Densities of states near the Fermi level across crystals of space group Cmmm

Let's look at 7 crystals of space group Cmmm. We use CP2K with PBEsol to calculate their densities of states near the Fermi level, and the table sums them up. The structures we start from come out of an earlier relaxation with r2SCAN, not with the method used here. The mean atomic mass in the table doesn't come from the calculations. We get it straight from the formula.

| crystal | DOS within 0.2 eV of the Fermi level (states/eV per atom) | mean atomic mass (u) |
|---|---|---|
| In3CoNi2 | 0.634 | 86.8 |
| TaMoO4 | 0.582 | 56.8 |
| Al4NiPt2Rh | 0.396 | 82.5 |
| Al4CoPtIr2 | 0.305 | 93.3 |
| Al4NiCuPt2 | 0.302 | 77.5 |
| IrWO4 | 0.276 | 73.3 |
| Al4CuAgPt2 | 0.256 | 83.7 |

Of all these crystals, Al4CuAgPt2 shows the lowest density of states near the Fermi level at 0.256 states/eV per atom, while In3CoNi2 reaches 0.634 states/eV per atom, the highest density of states near the Fermi level here. If we plot mean atomic mass against density of states near the Fermi level for these crystals, we get no clear pattern.